With PET-OMAD-S in UPET 0.3.1, the mean nearest-neighbour distance and density were calculated for 8 crystals of three elements. The table collects the results. The mean atomic mass is not a result of the calculations. It follows directly from the chemical formula.

```
crystal             mean nearest-neighbour distance (Å)  density (g/cm³)  mean atomic mass (u)
Na2MgPb (P6_3/mmc)                                3.134            4.066                  69.4
KTlCl2 (P-3m1)                                    3.129            4.202                  78.6
ScAlPd2 (Heusler)                                 2.730            7.549                  71.2
Tl2SnCl6 (Fm-3m)                                  2.674            5.096                  82.2
Cs2TiCl6 (Fm-3m)                                  2.621            3.309                  58.5
GaInP2 (R-3m)                                     2.593            5.577                  61.6
Cu3AsS4 (P-43m)                                   2.255            4.585                  49.2
SiGe3O8 (Cmmm)                                    1.831            5.745                  31.2
```

At the top end of the mean nearest-neighbour distance range stands Na2MgPb with 3.134 Å. The bottom end is SiGe3O8 with 1.831 Å. Across the table, a larger mean nearest-neighbour distance is mostly found in crystals whose mean atomic mass is higher. Against this tendency, Tl2SnCl6 has a higher mean atomic mass than Na2MgPb (82.2 u against 69.4 u) but a smaller mean nearest-neighbour distance (2.674 Å against 3.134 Å).